The table below lists the Fermi velocity and lattice parameter a of 10 crystals of the WC type. All values were calculated with PBEsol in ABINIT.

```
crystal  mean Fermi velocity (×10⁵ m/s)   a (Å)
BP                                 15.0  2.9861
SiC                                10.7  2.8399
LiPt                                8.7  2.7161
SnC                                 8.0  3.2987
CuPt                                7.4  2.6908
MoN                                 6.5  2.8458
MoP                                 6.2  3.2118
MoC                                 5.8  2.8930
CoRh                                3.4  2.6197
TiAl                                3.0  2.8540
```

In this table, the Fermi velocity and the lattice parameter a show no clear relation. The lattice parameter a ranges from 2.6197 Å for CoRh to 3.2987 Å for SnC.